**The formation energy, mean nearest-neighbour distance and band gap of crystals that contain carbon**

For 8 crystals that contain carbon we have calculated the formation energy, mean nearest-neighbour distance and band gap with vdW-DF3-opt2, using Quantum ESPRESSO, and the results are collected in the following table.

```
crystal    structure  formation energy (eV/atom)  mean nearest-neighbour distance (Å)  band gap (eV)
Zr3C2          P-3m1                      -0.827                               2.2793           0.00
Ta3C2          P-3m1                      -0.602                               2.1772           0.00
TiNb2WC4        P3m1                      -0.105                               2.0806           0.00
TiNb2SiC4       P3m1                      -0.042                               1.9998           0.00
C5Br4         P2_1/c                       0.127                               1.6201           1.79
C5Cl4         P2_1/c                      -0.056                               1.5436           2.07
C5F4          P2_1/c                      -0.760                               1.3559           2.92
H4C5          P2_1/c                      -0.012                               1.1340           2.91
```

In most cases, a crystal with a larger mean nearest-neighbour distance has a smaller band gap, though this should be read as a tendency rather than a strict rule. The tendency does not hold for C5F4 and H4C5. With a larger mean nearest-neighbour distance (1.3559 Å against 1.1340 Å), C5F4 still has a larger band gap (2.92 eV against 2.91 eV).